For 11 point defects in crystals that contain silicon I have computed the defect formation energy and maximum shift of a host atom with MACE-MPA-0, using MACE 0.3.16. The results are collected in the table below.

```
crystal     crystal structure                                                                      defect  defect formation energy (eV)  max. shift of a host atom (Å)
ZrHfSi2O8                 I-4                                   O vacancy (site 1 of 2), cell of 23 atoms                           5.8                          0.133
Si3Ge3N8                   R3                         N vacancy (next to 1 Ge and 2 Si), cell of 27 atoms                           3.2                          0.264
MoSi2                  I4/mmm                                                Mo vacancy, cell of 26 atoms                           3.1                          0.026
Si2Ge                      Cm                                  Si vacancy (site 8 of 8), cell of 23 atoms                           3.0                          0.802
Si3Ge2SnN8                 Pm                           Sn-on-Si antisite (site 3 of 3), cell of 28 atoms                           2.9                          0.250
W3MoSi7Ge                Amm2                   Si vacancy (next to 1 Mo, 5 Si and 4 W), cell of 23 atoms                           2.3                          0.080
SiGe                       Cm                                  Si vacancy (site 4 of 5), cell of 29 atoms                           2.0                          1.996
Si6Ge5Sn                 P3m1                                           Ge interstitial, cell of 37 atoms                           2.0                          2.230
Si                   I4_1/amd     H interstitial, +1% biaxial strain in the (001) plane, cell of 33 atoms                           1.1                          0.443
Si2CO6                     C2                                            H interstitial, cell of 37 atoms                           0.4                          0.496
Si4Ge3C                 P-42m  Ge-on-Si antisite, −3% biaxial strain in the (001) plane, cell of 32 atoms                           0.1                          0.064
```

The maximum shift of a host atom gives little indication of the defect formation energy here. The two do not appear to be related in any clear way. The defect formation energy ranges from 0.1 eV for the Ge-on-Si antisite in Si4Ge3C to 5.8 eV for the O vacancy in ZrHfSi2O8. The defect energies here assume that any atom added or removed is exchanged with its pure element. The defects themselves are neutral.